Here are calculated band gaps for 11 crystals of three elements. The calculations were done with G0W0@r2SCAN in VASP 6.6.1. All structures come from an earlier relaxation with r2SCAN. The mean atomic mass is not a calculated result. It follows from the formula.

```
crystal      structure  mean atomic mass (u)  band gap (eV)
LiScO2        I4_1/amd                    21          6.390
LiGaO2        I4_1/amd                    27          5.822
LiAlS2           I-42d                    25          5.390
Zr2CN4           P-3m1                    36          2.927
GaAl3As4         P-43m                    56          2.041
Al4PN3           Pm-3m                    23          1.893
ZrSi4C5           P3m1                    26          1.564
AlIn2N3           Imm2                    50          1.503
InAgS2           I-42d                    72          1.377
HgPbS2           P-4m2                   118          1.224
NbTlPt    half-Heusler                   164          1.159
```

Of all entries, LiScO2 has the largest band gap, at 6.390 eV, and NbTlPt has the smallest, at 1.159 eV. On the whole, band gap falls as mean atomic mass rises in this table, with some exceptions. One case against the trend: for LiGaO2 the mean atomic mass is 27 u and the band gap is 5.822 eV, for Al4PN3 the mean atomic mass is 23 u and the band gap is 1.893 eV. The higher mean atomic mass here comes with the larger band gap. For the crystals that contain lithium, 3 in all, the band gap averages 5.867 eV. For the remaining ones it averages 1.711 eV.